### The lattice parameter c and shear modulus of crystals of space group P422

Below, 6 crystals of space group P422 are compared by their lattice parameter c and shear modulus, each calculated with PBEsol as implemented in the unnamed plane-wave code.

| crystal | c (Å) | shear modulus (GPa) |
|---|---|---|
| TaNbTe8 | 6.78 | 21.1 |
| TaNbSe8 | 6.36 | 37.5 |
| TaNbS8 | 6.09 | 55.5 |
| Ta8NiPt3 | 5.05 | 105.4 |
| Ta8BC3 | 4.97 | 158.7 |
| Ta8Ni3Pt | 4.88 | 96.6 |

Looking down the table, the crystals with a larger lattice parameter c mostly show a lower shear modulus. Ta8NiPt3 does not fit this tendency: its lattice parameter c is larger than that of Ta8Ni3Pt (5.05 Å against 4.88 Å), yet its shear modulus is higher (105.4 GPa against 96.6 GPa). The 3 crystals that contain niobium have a mean shear modulus of 38.0 GPa, compared with 120.2 GPa for the rest.